CP2K was used to calculate the mean nearest-neighbour distance, density and minimum direct gap of 12 crystals that contain indium with PBEsol, and the results were entered in the table. The mean atomic mass came from the formula alone and needed no calculation.

```
crystal	mean nearest-neighbour distance (Å)	density (g/cm³)	mean atomic mass (u)	minimum direct gap (eV)
AlInO3 (I4/mcm)	1.95	6.266	38.0	0.721
LiInO2 (P4_12_12)	1.98	4.640	38.4	1.657
In2Ge2O7 (C2/m)	1.84	5.528	44.3	1.662
GaInO3 (R32)	2.04	6.778	46.5	1.537
GaIn3O6 (R3)	2.06	6.980	51.0	1.324
AlIn2P3 (P3m1)	2.46	4.023	58.3	1.097
K2NaInAs2 (Ibam)	3.00	3.484	61.0	0.665
LuIn3O6 (Cm)	2.11	7.653	61.5	1.340
Ga2In3P5 (C2)	2.43	4.520	63.9	0.852
GaInAsP (R3m)	2.49	4.923	72.6	0.179
InP (wurtzite)	2.56	4.702	72.9	0.522
AlIn4As2P3 (R3m)	2.52	4.684	72.9	0.208
```

The table showed a tendency for crystals of larger mean nearest-neighbour distance to have a higher mean atomic mass. Compared with GaInAsP, K2NaInAs2 had a larger mean nearest-neighbour distance, 3.00 Å against 2.49 Å, but a lower mean atomic mass, 61.0 u against 72.6 u, contrary to the tendency. Another exception was found for AlIn2P3 and LuIn3O6. Although AlIn2P3 had the larger mean nearest-neighbour distance, at 2.46 Å compared with 2.11 Å for LuIn3O6, its mean atomic mass (58.3 u) was lower than that of LuIn3O6 (61.5 u).